## Calculated density of states near the Fermi level, surface energy and mean nearest-neighbour distance of films with (0001) faces that contain aluminium

In the table, 8 films with (0001) faces that contain aluminium are listed together with their density of states near the Fermi level, surface energy and mean nearest-neighbour distance, obtained from PBE calculations performed in VASP 6.6.1.

```
crystal         crystal structure    film  DOS within 0.2 eV of the Fermi level (states/eV per atom)  surface energy (J/m²)  mean nearest-neighbour distance (Å)
MgAl2(0001)             CdI2 type  21.5 Å                                                      0.430                    0.9                                 2.92
Al3In(0001)              P6_3/mmc  12.8 Å                                                      0.465                    0.5                                 2.87
Al(0001)                 P6_3/mmc  11.7 Å                                                      0.439                    0.8                                 2.85
Al3Pd2(0001)                P-3m1   5.2 Å                                                      0.366                    1.3                                 2.57
VAlBi(0001)                P3_112   4.8 Å                                                      0.756                    0.5                                 2.56
Al3Cu2(0001)                P-3m1  10.1 Å                                                      0.430                    1.2                                 2.51
Al3Ni2(0001)                P-3m1  14.7 Å                                                      0.267                    1.7                                 2.44
AlCo2Si2(0001)              P-3m1   9.3 Å                                                      0.277                    1.6                                 2.32
```

In general, the density of states near the Fermi level is lower where the surface energy is higher. Of the crystals listed, VAlBi(0001) has the highest density of states near the Fermi level, 0.756 states/eV per atom, and Al3Ni2(0001) has the lowest density of states near the Fermi level, 0.267 states/eV per atom.